## Maximum shift of a host atom, defect formation energy and outward shift of the neighbours of point defects in crystals that contain titanium from calculation

We calculate the maximum shift of a host atom, defect formation energy and outward shift of the neighbours of 9 point defects in crystals that contain titanium with SevenNet-0, using SevenNet, and collect the results in the table below.

```
crystal     crystal structure                                                      defect  max. shift of a host atom (Å)  defect formation energy (eV)  mean outward shift of neighbours (Å)
Ti6Si2B                 P-62m                          B-on-Si antisite, cell of 27 atoms                            0.1                          1.32                                 -0.10
HfTiO4                   C2/m                         Hf-on-Ti antisite, cell of 36 atoms                            0.1                         -1.35                                  0.08
HfTiGa4                 I-4m2  Ga vacancy (next to 6 Ga, 4 Hf and 2 Ti), cell of 23 atoms                            0.2                          1.58                                 -0.03
ZrHfTi2Si8                 Pm                  Si vacancy (site 6 of 8), cell of 23 atoms                            0.4                          0.96                                 -0.09
SrTiO3               P6_3/mmc                  Ti vacancy (site 1 of 2), cell of 29 atoms                            0.6                         13.23                                  0.11
MgTiCo6C2              P4/mmm           Ti-on-Co antisite (site 1 of 3), cell of 40 atoms                            0.2                         -0.36                                  0.16
ZrHfTi2W8                P3m1  Ti vacancy (next to 1 Hf, 3 Ti and 12 W), cell of 35 atoms                            0.0                          4.54                                  0.02
ZrTi3Si8                 C222                 Ti vacancy (14-fold site), cell of 35 atoms                            0.1                          2.96                                 -0.01
Ti3Se2O4                   C2                   O vacancy (site 2 of 3), cell of 26 atoms                            0.5                          6.24                                 -0.13
```

In this table the outward shift of the neighbours does not follow the defect formation energy in any clear way. Split the table into the 3 crystals that contain silicon and the rest. The mean outward shift of the neighbours is -0.07 Å in the first group and 0.04 Å in the second. Of all entries, the Ti-on-Co antisite in MgTiCo6C2 shows the largest outward shift of the neighbours (0.16 Å) and the O vacancy in Ti3Se2O4 the smallest (-0.13 Å). The defect energies assume neutral defects and atoms exchanged with the pure elements.